Below are 9 crystals of two elements with their electron–phonon coupling constant, mean nearest-neighbour distance, electron mean free path at 300 K and basal-plane phonon-limited resistivity at 300 K, all computed with r2SCAN using the unnamed plane-wave code.

| crystal | structure | electron–phonon coupling λ | mean nearest-neighbour distance (Å) | electron mean free path at 300 K (nm) | basal-plane phonon-limited resistivity at 300 K (μΩ cm) |
|---|---|---|---|---|---|
| Mo2C | P-31m | 1.0 | 2.10 | 2.23 | 48 |
| VP | NiAs type | 0.3 | 2.39 | 5.44 | 36 |
| WSi | WC type | 0.2 | 2.51 | 13.48 | 19 |
| Ni3Sn | P6_3/mmc | 0.2 | 2.54 | 12.27 | 17 |
| Ni3Sb | P6_3/mmc | 0.3 | 2.57 | 6.28 | 26 |
| Li3Ga2 | R-3m | 0.4 | 2.65 | 12.93 | 11 |
| RhTe | NiAs type | 0.7 | 2.73 | 4.53 | 27 |
| Zr3Mo2 | R-3m | 0.8 | 2.76 | 2.62 | 68 |
| InAu3 | I4/mmm | 0.6 | 2.94 | 8.26 | 11 |

On the whole, the electron mean free path at 300 K is shorter for crystals whose basal-plane phonon-limited resistivity at 300 K is higher. An exception: WSi has a higher basal-plane phonon-limited resistivity at 300 K than InAu3 (19 μΩ cm against 11 μΩ cm), yet its electron mean free path at 300 K is longer (13.48 nm against 8.26 nm). The electron mean free path at 300 K ranges from 2.23 nm for Mo2C to 13.48 nm for WSi.